The following 9 crystals of four elements are listed with their density, basal-plane Drude plasma energy and basal-plane product of resistivity and mean free path, as calculated in the unnamed plane-wave code with r2SCAN.

```
crystal           density (g/cm³)  basal-plane Drude plasma energy (eV)  basal-plane product of resistivity and mean free path (×10⁻¹⁶ Ω m²)
Nb2VCN2 (I4/mmm)              7.4                                  8.44                                                                4.711
VWMoC (P3m1)                 10.9                                  5.17                                                                6.456
TiIrRuW (P4mm)               14.5                                  5.16                                                                7.484
NbAlRhW (P4mm)               10.9                                  4.64                                                                9.338
ZrTaNbRu3 (P4mm)             11.3                                  4.46                                                               10.925
HfMoCN (P3m1)                11.2                                  4.22                                                               11.364
Ti2V2SiGe (P4mm)              5.6                                  4.15                                                               11.861
TiTaVC2 (R3m)                 8.7                                  2.46                                                               24.096
Ta2WCN2 (P-6m2)              15.0                                  2.12                                                               25.139
```

The highest basal-plane Drude plasma energy belongs to Nb2VCN2, at 8.44 eV. The lowest belongs to Ta2WCN2, at 2.12 eV. The order by basal-plane Drude plasma energy is the exact reverse of the order by basal-plane product of resistivity and mean free path. The mean basal-plane Drude plasma energy is 3.01 eV among the 3 crystals that contain tantalum and 5.30 eV among the others.